For this part of the report, 6 crystals of space group I4/mmm were calculated with optB88-vdW in VASP 6.6.1, and their net spin moments per atom are given in the table. The atomic positions and cell shapes came from an earlier relaxation with PBE. The mean atomic mass followed from the formula and was therefore not one of the calculated results.

<table>
<tr><th>crystal</th><th>net moment per atom (μB)</th><th>mean atomic mass (u)</th></tr>
<tr><td>Fe2O3</td><td>1.88</td><td>31.9</td></tr>
<tr><td>Ba3Ru2O7</td><td>0.33</td><td>60.5</td></tr>
<tr><td>Ca3Ru2O7</td><td>0.32</td><td>36.2</td></tr>
<tr><td>Sr3Ru2O7</td><td>0.32</td><td>48.1</td></tr>
<tr><td>ZrRu2N3</td><td>0.21</td><td>55.9</td></tr>
<tr><td>MnAl4Ag</td><td>0.18</td><td>45.1</td></tr>
</table>

Fe2O3 had the largest net spin moment per atom of all the crystals, 1.88 μB, whereas the net spin moment per atom of MnAl4Ag was the smallest, 0.18 μB. No clear relation between net spin moment per atom and mean atomic mass could be seen in this table.